Computed gap between filled and empty levels and maximum atomic spin moment of point defects in crystals that contain lithium

The following 7 point defects in crystals that contain lithium were calculated with mBJ. The program was VASP 6.6.1. The table shows their gap between filled and empty levels and maximum atomic spin moment. The structures used here come from an earlier relaxation with PBE.

| crystal | crystal structure | defect | gap between filled and empty levels (eV) | max. spin moment of an atom (μB) |
|---|---|---|---|---|
| LiTaO3 | R-3 | Li interstitial, cell of 41 atoms | 0.30 | 0.3 |
| Na2LiGaAs2 | Cmce | Ge-doped, cell of 24 atoms | 0.51 | 0.3 |
| LiO | P6_3/mmc | Li interstitial, cell of 33 atoms | 3.51 | 0.5 |
| LiAlO2 | P4_12_12 | 12.5% N | 4.31 | 0.6 |
| LiC | Immm | Ga-doped, −1.5% biaxial strain in the (100) plane, cell of 32 atoms | 0.45 | 0.2 |
| LiGeBO4 | I-4 | B vacancy, cell of 34 atoms | 2.02 | 0.7 |
| LiSn2BiO6 | R3 | Pb-doped, cell of 40 atoms | 0.64 | 0.2 |

The gap between filled and empty levels reaches its maximum for LiAlO2 with 12.5% N and its minimum for the Li interstitial in LiTaO3. The two values are 4.31 eV and 0.30 eV. The gap between filled and empty levels and the maximum atomic spin moment tend to rise together. Where the gap between filled and empty levels is larger, the maximum atomic spin moment is mostly larger too. Pb-doped LiSn2BiO6 is an exception. Its gap between filled and empty levels is larger than that of the Li interstitial in LiTaO3 (0.64 eV against 0.30 eV). Yet its maximum atomic spin moment, 0.2 μB, is smaller than that of the Li interstitial in LiTaO3, 0.3 μB.